**Data set: estimated Vickers hardness, Debye temperature and elastic constant C12 of crystals of two elements**

We calculate the estimated Vickers hardness, Debye temperature and elastic constant C12 of 9 crystals of two elements with PET-MAD-S 1.6, running UPET, and collect the results in this table.

| crystal | structure | estimated Vickers hardness (GPa) | elastic Debye temperature (K) | C12 (GPa) |
|---|---|---|---|---|
| Si5C | P3m1 | 9.5 | 645.9 | 54.3 |
| BN | zinc blende | 55.8 | 1853.0 | 180.7 |
| GaP | wurtzite | 7.6 | 422.7 | 51.0 |
| SiGe | zinc blende | 7.2 | 414.6 | 55.1 |
| AlAs | zinc blende | 6.1 | 383.6 | 50.3 |
| InAs | zinc blende | 3.5 | 224.6 | 45.5 |
| BAs | zinc blende | 18.1 | 655.4 | 67.8 |
| AlP | wurtzite | 7.3 | 548.3 | 54.4 |
| Si3Ge | P-4m2 | 7.9 | 490.2 | 31.7 |

- In most cases, a crystal whose elastic constant C12 is higher also has a higher Debye temperature.
- SiGe and Si5C run against this tendency: SiGe has the higher elastic constant C12 (55.1 GPa against 54.3 GPa), yet its Debye temperature is lower (414.6 K against 645.9 K).
- The tendency likewise fails for AlAs and Si3Ge. With 50.3 GPa, the elastic constant C12 of AlAs is higher than the 31.7 GPa of Si3Ge, while the Debye temperature of AlAs is lower, at 383.6 K against 490.2 K.
- BN has the highest elastic constant C12 in the table, at 180.7 GPa, and Si3Ge has the lowest, at 31.7 GPa.